All density of states near the Fermi level, defect formation energy, maximum shift of a host atom and outward shift of the neighbours values in the following table come from r2SCAN calculations in VASP. The table covers 6 copper vacancies.

| crystal | crystal structure | defect | DOS within 0.4 eV of the Fermi level (states/eV per atom) | defect formation energy (eV) | max. shift of a host atom (Å) | mean outward shift of neighbours (Å) |
|---|---|---|---|---|---|---|
| GaCuS2 | R-3m | Cu vacancy, cell of 27 atoms | 0.39 | -0.06 | 0.08 | 0.08 |
| NaCu4S4 | P-3m1 | Cu vacancy (4-fold site), cell of 35 atoms | 0.30 | 0.93 | 0.07 | 0.04 |
| Al7Cu | C2/m | Cu vacancy, cell of 31 atoms | 0.35 | 0.77 | 0.04 | 0.00 |
| AlCu3 | Pmmm | Cu vacancy (next to 4 Al and 8 Cu), cell of 31 atoms | 0.28 | 0.77 | 0.07 | -0.02 |
| Mg3CdCu8 | P-4m2 | Cu vacancy (site 1 of 2), cell of 23 atoms | 0.35 | 1.07 | 0.05 | -0.03 |
| Al6Cu3Pt | P3m1 | Cu vacancy (site 2 of 3), cell of 29 atoms | 0.23 | 0.51 | 0.11 | -0.04 |

On the whole, outward shift of the neighbours rises with density of states near the Fermi level in this table, though not in every case. There are exceptions, such as the Cu vacancy in Mg3CdCu8 and the Cu vacancy in NaCu4S4: the Cu vacancy in Mg3CdCu8 has the higher density of states near the Fermi level (0.35 states/eV per atom against 0.30 states/eV per atom), yet its outward shift of the neighbours is smaller (-0.03 Å against 0.04 Å). Of all entries, the Cu vacancy in GaCuS2 has the largest outward shift of the neighbours, at 0.08 Å, and the Cu vacancy in Al6Cu3Pt the smallest, at -0.04 Å. For the defect energies, the defects are neutral and any atom added or removed is exchanged with its pure element.